Below are the Debye temperature, refractive index and shear modulus of 9 crystals that contain gallium. All values were calculated with PBEsol using the unnamed code.

```
crystal	structure	elastic Debye temperature (K)	long-wavelength refractive index	shear modulus (GPa)
VGa3O7	R3m	487.37	2.1	52.3
GaInO3	P6_3/mmc	498.51	2.1	76.4
NaGaS2	I-42d	234.78	2.2	11.3
Al4GaN5	R3m	822.63	2.2	115.6
LiGaSeS	I2_12_12_1	277.11	2.4	19.5
Ga3InTe2S4	Cm	213.09	2.6	16.4
AlGaS5	I-4	365.36	3.0	28.0
Sc2Ga2InN5	C2/m	634.90	3.0	114.6
YSc2Ga2N5	R-3m	586.95	3.1	90.0
```

Refractive index averages 2.8 among the 3 crystals that contain nitrogen and 2.4 among the others. No clear relation between refractive index and shear modulus can be seen in this table.